### Calculated mean nearest-neighbour distance, density and formation energy for crystals that contain bismuth

The numbers below are calculated, not measured. They give mean nearest-neighbour distance, density and formation energy for 6 crystals that contain bismuth, from PBEsol runs in GPAW. The mean atomic mass is not a result of the runs. It comes from the formula.

| crystal | mean nearest-neighbour distance (Å) | mean atomic mass (u) | density (g/cm³) | formation energy (eV/atom) |
|---|---|---|---|---|
| BiAs (C2/m) | 2.702 | 142 | 8.66 | 0.0607 |
| Ti4AlBiC2 (P-6m2) | 2.323 | 56 | 6.43 | -0.6601 |
| Ba2Sr2BiSb (Imm2) | 3.459 | 130 | 5.41 | -0.8267 |
| Bi2SO2 (I4/mmm) | 2.477 | 96 | 9.24 | -1.0261 |
| AlBiO4 (I-4) | 1.809 | 50 | 4.26 | -1.4771 |
| Nb2CuBiO6 (Pmm2) | 2.030 | 55 | 7.72 | -1.8411 |

If you sort by mean nearest-neighbour distance, the mean atomic mass mostly rises along with it. A larger mean nearest-neighbour distance tends to mean a higher mean atomic mass. It doesn't hold for every pair. Ba2Sr2BiSb has a mean nearest-neighbour distance of 3.459 Å and BiAs one of 2.702 Å. Still, the mean atomic mass of Ba2Sr2BiSb (130 u) is lower than that of BiAs (142 u). The mean nearest-neighbour distance ranges from 1.809 Å for AlBiO4 to 3.459 Å for Ba2Sr2BiSb.